Calculated mean nearest-neighbour distance and band gap for crystals that contain oxygen

For 9 crystals that contain oxygen we now have mean nearest-neighbour distance and band gap, calculated at the PBE level in VASP 6.6.1. They are all in the table.

```
crystal         structure  mean nearest-neighbour distance (Å)  band gap (eV)
Y2Si2O7            P2_1/c                                1.755          4.983
SiGe2PbO8              P2                                1.854          0.815
TiGe3O8              Cmmm                                1.892          0.377
InAgSi2O6           I-42m                                1.931          0.182
YAl4Ga2InO12           R3                                1.950          2.808
MgCuO2               Ama2                                1.962          0.000
Sr5SbP2O12           P2/m                                1.972          0.000
NaSrLaTi4PbO12      P-42m                                2.096          1.713
MgZnO2             P4/mmm                                2.145          1.433
```

For YAl4Ga2InO12 and MgCuO2 the mean nearest-neighbour distance is close, 1.950 Å against 1.962 Å. The band gap is not: 2.808 eV against 0.000 eV. Sorting by mean nearest-neighbour distance leaves the band gap column without any clear trend.